For 9 films with (100) faces, the ionisation energy, surface energy and minimum direct gap were calculated with PBEsol, using ABINIT 10.8.3. The values are given in the table below.

| crystal | crystal structure | film | ionisation energy (eV) | surface energy (J/m²) | minimum direct gap (eV) |
|---|---|---|---|---|---|
| Sc2GeS4(100) | I-4m2 | 5.2 Å | 5.0 | 0.31 | 1.757 |
| Sc2GeTe3Se(100) | Imm2 | 8.6 Å | 4.6 | 0.31 | 0.563 |
| LiAgSe(100) | P2_1 | 8.2 Å | 5.1 | 0.45 | 1.740 |
| Li3ICl2(100) | I4/mmm | 7.8 Å | 5.2 | 0.17 | 3.243 |
| GaInP2(100) | Pmn2_1 | 4.0 Å | 5.5 | 0.61 | 1.793 |
| Si5C(100) | Imm2 | 3.5 Å | 5.2 | 1.11 | 1.339 |
| CsSrBr3(100) | Pnma | 8.4 Å | 6.6 | 0.21 | 4.200 |
| AlPO4(100) | I-4 | 10.1 Å | 8.4 | 1.09 | 3.872 |
| Al2GaAs3(100) | I-4m2 | 6.0 Å | 5.3 | 0.82 | 0.622 |

Crystals with a higher ionisation energy mostly have a larger minimum direct gap as well. An exception is found in Al2GaAs3(100) and Sc2GeS4(100): Al2GaAs3(100) has the higher ionisation energy of the two (5.3 eV against 5.0 eV), yet its minimum direct gap is smaller than that of Sc2GeS4(100) (0.622 eV against 1.757 eV). For Li3ICl2(100) and Al2GaAs3(100), the ionisation energy is almost equal (5.2 eV and 5.3 eV), while the minimum direct gap is clearly not (3.243 eV and 0.622 eV).